Calculated minimum direct gaps for crystals of space group Pmn2_1

The table lists the minimum direct gaps of 16 crystals of space group Pmn2_1, calculated with PBE+D3(BJ) in VASP. Mean atomic mass is fixed by the formula and is not a result of the calculations.

| crystal | minimum direct gap (eV) | mean atomic mass (u) |
|---|---|---|
| LiSbBr2F2 | 2.850 | 54.42 |
| Bi2IClO2 | 2.126 | 102.05 |
| Bi2S2ICl | 1.942 | 107.40 |
| SnO | 1.883 | 67.35 |
| MgAu2SiS4 | 1.812 | 71.82 |
| Al2PCl | 1.793 | 30.10 |
| VAsO5 | 1.773 | 29.41 |
| Zn2SeS | 1.583 | 60.45 |
| Mo2Se3S | 1.110 | 76.81 |
| CuSbCl2F2 | 1.028 | 49.03 |
| GaInP2 | 1.021 | 61.62 |
| CdS5 | 0.955 | 45.45 |
| In2PBr | 0.929 | 85.13 |
| AgBiPCl | 0.705 | 95.82 |
| SnSeS | 0.650 | 76.58 |
| NaSbTeSe | 0.274 | 87.83 |

No clear trend connects mean atomic mass with minimum direct gap in this table.